## Maximum gap near the Fermi level, distance to the site's neighbours and change in volume per atom for point defects in crystals that contain oxygen

Below you will find 9 point defects in crystals that contain oxygen. Their maximum gap near the Fermi level, distance to the site's neighbours and change in volume per atom were computed with HSE06 in the unnamed plane-wave code.

```
crystal   crystal structure                      defect  max. gap near the Fermi level (eV)  mean distance to neighbours (Å)  change in volume (%)
Ca2VO3                 C2/m  Zr-doped, cell of 48 atoms                                 1.1                            2.286                 1.024
SnO2                   Pbcn  Ag-doped, cell of 24 atoms                                 1.4                            2.068                -0.267
BaSnO3     cubic perovskite                     8.33% S                                 1.6                            2.369                 6.508
LuVO4                I4_1/a                    6.25% Se                                 2.3                            2.251                 6.863
Y2O3                   Ia-3  Si-doped, cell of 40 atoms                                 2.5                            2.509                 2.323
In2CdO4              spinel                    12.5% Ga                                 2.6                            2.036                -2.390
PbTiO3                 P4mm                     8.33% V                                 3.2                            1.901                 0.345
BaTiO3                  R3m   H-doped, cell of 35 atoms                                 3.3                            2.184                -2.007
Ba3Nb2O8               R-3m                     3.12% S                                 5.3                            2.301                 2.283
```

Among these crystals, LuVO4 with 6.25% Se has the largest change in volume per atom (6.863 %) and In2CdO4 with 12.5% Ga the smallest (-2.390 %). If you compare pairs of crystals, the one with the larger distance to the site's neighbours mostly also has the larger change in volume per atom. Not every pair follows this. For Si-doped Y2O3 the distance to the site's neighbours is 2.509 Å and the change in volume per atom is 2.323 %. For LuVO4 with 6.25% Se they are 2.251 Å and 6.863 %. So the larger distance to the site's neighbours here comes with the smaller change in volume per atom.